This data set holds 16 crystals of space group R-3 with their longitudinal speed of sound, elastic constant C12 and elastic constant C11, all calculated with MACE-MPA-0 using MACE.

```
crystal      longitudinal speed of sound (km/s)  C12 (GPa)  C11 (GPa)
ZnGeCl6                                     3.3          8       27.0
BaSnO3                                      4.6         86      166.5
Cr3FeS8                                     6.5         29      176.9
MnFeBi2O6                                   4.5         99      183.7
Li2NbBiO6                                   6.0         65      208.9
CaLa2MnO6                                   5.5         90      213.2
ScFeBi2O6                                   4.7        108      221.2
Sc2SnPbO6                                   5.9        117      233.9
Mg6TeSeO12                                  7.4         90      235.8
Li2TaSbO6                                   6.5         57      255.3
La4Zr2SiO12                                 6.2        124      268.2
Zr7Pb2O16                                   6.5        143      269.9
La4Zr2HfO12                                 5.8        134      280.6
La2MgSiO6                                   6.8        124      283.3
ZrZnB2O6                                    7.0        115      288.1
Al3InO6                                     8.3        154      376.7
```

Of all entries, Al3InO6 had the highest elastic constant C11, at 376.7 GPa, and ZnGeCl6 the lowest, at 27.0 GPa. A higher elastic constant C12 tended to go with a higher elastic constant C11 in this table. Not every pair followed it. MnFeBi2O6 had a higher elastic constant C12 than Li2TaSbO6 (99 GPa against 57 GPa), but an elastic constant C11 of 183.7 GPa, which was lower than the 255.3 GPa of Li2TaSbO6. Zr7Pb2O16 compared with ZrZnB2O6 is an exception too. Although the elastic constant C12 of Zr7Pb2O16 is higher (143 GPa against 115 GPa), its elastic constant C11 is lower: 269.9 GPa against 288.1 GPa.